## Mean nearest-neighbour distance and surface energy for a set of films that contain phosphorus

We consider 8 films that contain phosphorus. Their mean nearest-neighbour distance and surface energy, given in the table, are results of PET-MAD-S 1.6 calculations carried out in UPET.

| crystal | crystal structure | film | mean nearest-neighbour distance (Å) | surface energy (J/m²) |
|---|---|---|---|---|
| WP2(110) | C2/m | 8.7 Å | 2.360 | 1.44 |
| ScAl2P3(11-20) | P-6m2 | 5.4 Å | 2.417 | 1.13 |
| B4PN3(11-20) | P3m1 | 4.0 Å | 1.540 | 1.02 |
| Al2GaAs2P(11-20) | P3m1 | 5.9 Å | 2.386 | 0.89 |
| BaLi4P2(110) | I4_1/amd | 6.6 Å | 2.566 | 0.70 |
| In3As2P(100) | Imm2 | 8.5 Å | 2.564 | 0.61 |
| AlIn2Sb2P(11-20) | P3m1 | 4.4 Å | 2.559 | 0.36 |
| InBP2(11-20) | R3m | 3.7 Å | 2.040 | 0.24 |

No consistent connection between the surface energy and the mean nearest-neighbour distance can be discerned in these data. Averaged over the 3 crystals that contain indium, the surface energy is 0.40 J/m². For the remaining crystals the mean is 1.04 J/m². The surface energy ranges from 0.24 J/m² for InBP2(11-20) to 1.44 J/m² for WP2(110).